This table lists 11 films that contain tin. For each one it gives the minimum direct gap and electron affinity. All values were calculated with HSE06 in VASP. Structures first, then these numbers. The structures were relaxed with PBEsol.

| crystal | crystal structure | film | minimum direct gap (eV) | electron affinity (eV) |
|---|---|---|---|---|
| TiSnS4(110) | Imma | 12.5 Å | 1.3 | 5.33 |
| MgSnO3(11-20) | R-3 | 7.9 Å | 2.9 | 5.03 |
| Li2SnN2(11-20) | P-3m1 | 9.8 Å | 2.0 | 3.22 |
| SiGeSn(001) | C2/m | 16.0 Å, H-capped | 1.4 | 3.70 |
| SnSe(001) | rock salt | 8.9 Å | 0.5 | 3.64 |
| Ge3SnTe4(010) | Cm | 6.3 Å | 0.9 | 4.20 |
| MgSnN2(11-20) | R3m | 6.8 Å | 1.4 | 4.45 |
| Ge3Sn(10-10) | P-3m1 | 3.6 Å, H-capped | 1.9 | 3.24 |
| SnPb4TeSe4(11-20) | R3m | 6.5 Å | 0.9 | 3.85 |
| SnSiO4(010) | Cmmm | 12.9 Å | 3.2 | 5.31 |
| GeSn2Te2S(11-20) | P3m1 | 6.3 Å | 0.8 | 4.02 |

The electron affinity runs from 3.22 eV for Li2SnN2(11-20) up to 5.33 eV for TiSnS4(110). Compare the electron affinity with the minimum direct gap. There's no clear pattern in this table. Here's a pair worth a look. Electron affinity: 5.33 eV for TiSnS4(110), 5.31 eV for SnSiO4(010). Close. Minimum direct gap: 1.3 eV and 3.2 eV. Not close.